Here we look at 8 crystals with the Heusler structure. For each one, the table gives the lattice parameter a, formation energy and Debye temperature, calculated with PET-OMat-S using UPET 0.3.1.

| crystal | a (Å) | formation energy (eV/atom) | elastic Debye temperature (K) |
|---|---|---|---|
| Hf2CoPd | 6.4873 | -0.4642 | 192.3 |
| LiIn2Ru | 6.5264 | -0.1325 | 275.2 |
| MgNi2Sb | 6.1722 | -0.2277 | 300.0 |
| NaLi2As | 6.4334 | -0.5955 | 378.4 |
| MnCo2Sb | 6.0065 | -0.0917 | 383.7 |
| Mn2ReSi | 5.7554 | -0.1699 | 404.2 |
| NaLi2P | 6.2440 | -0.5619 | 503.8 |
| MnCo2Si | 5.6307 | -0.4495 | 534.6 |

- The Debye temperature runs from 192.3 K for Hf2CoPd up to 534.6 K for MnCo2Si.
- As a general tendency, the Debye temperature is lower where the lattice parameter a is larger.
- Here is one case that does not fit: the lattice parameter a is 6.2440 Å for NaLi2P and 6.0065 Å for MnCo2Sb, while the Debye temperature is 503.8 K for NaLi2P and 383.7 K for MnCo2Sb, so NaLi2P has the higher Debye temperature of the two.
- Averaged over the 3 crystals that contain manganese, the Debye temperature is 440.8 K. Over all the others, it is 329.9 K.